### Computed Debye temperature, Poisson's ratio and volume per atom of selected crystals that contain aluminium

Below are the Debye temperature, Poisson's ratio and volume per atom of 7 crystals that contain aluminium. They were calculated, not measured. The method was SevenNet-0, and the program was SevenNet.

| crystal | structure | elastic Debye temperature (K) | Poisson's ratio | volume per atom (Å³) |
|---|---|---|---|---|
| AlCoAg | P3m1 | 254.3 | 0.409 | 14.1 |
| AlCuO2 | P3m1 | 353.6 | 0.401 | 11.3 |
| V2AlGaO6 | R3 | 479.7 | 0.389 | 10.0 |
| AlGaIn3P5 | C222_1 | 304.4 | 0.304 | 24.0 |
| AlGaInN3 | P3m1 | 526.5 | 0.300 | 12.8 |
| Y2AlInO6 | R3 | 477.7 | 0.292 | 12.5 |
| ZrHfAl4C5 | R3m | 624.1 | 0.248 | 12.0 |

Crystals with a higher Poisson's ratio mostly have a lower Debye temperature. AlCuO2 does not fit this pattern when set beside AlGaIn3P5. Its Poisson's ratio is higher, 0.401 against 0.304. Its Debye temperature is higher, 353.6 K against 304.4 K. The Poisson's ratio is almost equal for AlGaIn3P5 and AlGaInN3, at 0.304 and 0.300. The Debye temperature is not. It is 304.4 K for AlGaIn3P5 and 526.5 K for AlGaInN3.